Computed minimum direct gaps for a set of crystals of two elements

The minimum direct gaps in this table belong to 12 crystals of two elements and result from calculations with evGW0@r2SCAN in VASP. A separate r2SCAN+rVV10 relaxation fixed the crystal structures before this step. Unlike the other columns, the mean atomic mass comes from the chemical formula, not from a calculation.

```
crystal,mean atomic mass (u),minimum direct gap (eV)
WTe2 (P6_3/mmc),146.35,1.384
WSe2 (P6_3/mmc),113.93,2.024
CO2 (rutile),14.67,11.655
Se2C (rutile),56.65,4.456
Se2C (Pa-3),56.65,4.798
BN (P6_3/mmc),12.41,6.640
WS2 (P6_3/mmc),82.65,2.388
PbO (P4/nmm),111.60,2.677
Se2C (Pna2_1),56.65,4.530
Te2C (Pbcn),89.07,2.056
Se2C (Pnma),56.65,4.326
Te2C (Pa-3),89.07,2.740
```

In general, a larger minimum direct gap goes with a lower mean atomic mass in this table. Compare PbO and Te2C (Pbcn): the minimum direct gap is 2.677 eV for PbO and 2.056 eV for Te2C (Pbcn), while the mean atomic mass is 111.60 u and 89.07 u. So PbO has the larger minimum direct gap but a higher mean atomic mass.

Of all entries, CO2 shows the largest minimum direct gap (11.655 eV) and WTe2 the smallest (1.384 eV). The 3 crystals that contain tungsten have a mean minimum direct gap of 1.932 eV. The others average 4.875 eV. Go down the group in WS2 2.388 eV, WSe2 2.024 eV, WTe2 1.384 eV, and the minimum direct gap decreases each time.